This table contains calculated values of electron affinity, ionisation energy and band gap for 9 films with (11-20) faces. The calculations used PBE and were carried out in GPAW. Structural relaxation was performed separately, with PBEsol.

| crystal | crystal structure | film | electron affinity (eV) | ionisation energy (eV) | band gap (eV) |
|---|---|---|---|---|---|
| CdSe(11-20) | wurtzite | 8.6 Å | 4.20 | 5.807 | 1.60 |
| Zn2CdHgS4(11-20) | P3m1 | 9.8 Å | 4.17 | 5.793 | 1.62 |
| B2PN(11-20) | P3m1 | 10.1 Å | 4.10 | 4.543 | 0.44 |
| LiTaO3(11-20) | R3c | 7.7 Å | 3.86 | 6.977 | 3.11 |
| BaHfS3(11-20) | P3m1 | 6.7 Å | 3.35 | 5.410 | 2.06 |
| AgAuI2(11-20) | R3m | 4.6 Å | 3.33 | 4.920 | 1.59 |
| AgBiS2(11-20) | R-3m | 4.1 Å | 3.02 | 5.195 | 2.17 |
| HfSiC2(11-20) | R3m | 6.6 Å | 2.99 | 3.792 | 0.80 |
| Na2YBiS4(11-20) | – | 8 Å, Y at the surface | 2.32 | 5.009 | 2.69 |

In general, where the ionisation energy is higher, the band gap is larger too. CdSe(11-20) and Na2YBiS4(11-20) deviate from this tendency. CdSe(11-20) has the higher ionisation energy of the two (5.807 eV against 5.009 eV), yet its band gap is smaller than that of Na2YBiS4(11-20) (1.60 eV against 2.69 eV). AgAuI2(11-20) and Na2YBiS4(11-20) have nearly the same ionisation energy (4.920 eV and 5.009 eV) but clearly different band gaps (1.59 eV and 2.69 eV). The largest value of band gap is found for LiTaO3(11-20), the smallest for B2PN(11-20). The two values are 3.11 eV and 0.44 eV.